Comparing density of states near the Fermi level, lattice parameter a and band gap among crystals of space group Pmm2 that contain selenium

The table below lists the calculated density of states near the Fermi level, lattice parameter a and band gap of 7 crystals of space group Pmm2 that contain selenium, obtained with PBEsol in GPAW.

| crystal | DOS within 0.2 eV of the Fermi level (states/eV per atom) | a (Å) | band gap (eV) |
|---|---|---|---|
| Ge4TeSe2S | 0.018 | 3.93 | 0.00 |
| KNaNb2Se6 | 0.122 | 4.81 | 0.00 |
| Ga2In2Te3Se | 0.399 | 4.14 | 0.00 |
| VCuSeS | 0.412 | 3.86 | 0.00 |
| YGaH2Se2 | 0.449 | 3.64 | 0.00 |
| TiTlSeO | 0.557 | 3.36 | 0.00 |
| CdCuSeS | 0.684 | 3.91 | 0.00 |

Broadly, crystals with a larger lattice parameter a tend to have a lower density of states near the Fermi level. CdCuSeS does not fit this tendency: its lattice parameter a is larger than that of YGaH2Se2 (3.91 Å against 3.64 Å), yet its density of states near the Fermi level is higher (0.684 states/eV per atom against 0.449 states/eV per atom).

The band gaps here come from PBEsol, which usually gives smaller values than are measured. Calculations of this kind do not tell us whether all of these crystals can actually be made, and some of them exist only on paper.